Each of the 9 crystals with the Heusler structure that contain gold in the table was calculated with PBEsol in VASP, and the columns give the resulting density and lattice parameter a.

| crystal | density (g/cm³) | a (Å) |
|---|---|---|
| LiMg2Au | 6.1 | 6.5093 |
| Ni2AuGe | 12.4 | 5.9195 |
| Ca2AuAs | 6.4 | 7.1502 |
| HfGaAu2 | 15.2 | 6.5402 |
| HfZnAu2 | 15.5 | 6.4879 |
| AlCu2Au | 10.7 | 6.0088 |
| Ni2AuSb | 12.5 | 6.1402 |
| LaInAu2 | 12.0 | 7.1089 |
| InCuAu2 | 14.3 | 6.4295 |

The density ranges from 6.1 g/cm³ for LiMg2Au to 15.5 g/cm³ for HfZnAu2. In this table, lattice parameter a and density show no clear relation.